Computed volume per atom and formation energy for crystals of three elements

For 10 crystals of three elements, the volume per atom and formation energy given here were obtained from PET-OMAD-S calculations carried out with UPET. The mean atomic mass listed in the table is not a result of the calculations but follows directly from the chemical formula.

| crystal | structure | volume per atom (Å³) | formation energy (eV/atom) | mean atomic mass (u) |
|---|---|---|---|---|
| Al4AsN3 | Pmm2 | 12.67 | -0.99 | 28 |
| NbV2B6 | R-3m | 8.21 | -0.76 | 29 |
| Na4SnS4 | P-42_1c | 23.46 | -0.98 | 38 |
| Zr5Al2C3 | R-3m | 16.14 | -0.77 | 55 |
| SrCu2As2 | P-3m1 | 20.02 | -0.41 | 73 |
| TaNbC2 | P-4m2 | 13.81 | -0.01 | 74 |
| KHgAs | P6_3/mmc | 29.39 | -0.36 | 105 |
| Pd5PtGe3 | Amm2 | 14.84 | -0.57 | 105 |
| CdHg3S4 | Cm | 25.16 | -0.30 | 105 |
| La3GaIn4 | I4/mcm | 27.42 | -0.51 | 118 |

In general, a larger volume per atom goes along with a higher mean atomic mass in this set. The tendency does not hold for every pair. Na4SnS4 has the larger volume per atom (23.46 Å³ against 13.81 Å³ for TaNbC2), yet its mean atomic mass of 38 u is lower than that of TaNbC2, at 74 u.

Another case of this kind is found in SrCu2As2 and Pd5PtGe3. At 20.02 Å³, the volume per atom of SrCu2As2 is larger than the 14.84 Å³ of Pd5PtGe3, but the mean atomic mass of SrCu2As2, 73 u, is lower than the 105 u of Pd5PtGe3. Of all the crystals in the table, KHgAs shows the largest volume per atom (29.39 Å³) and NbV2B6 the smallest (8.21 Å³).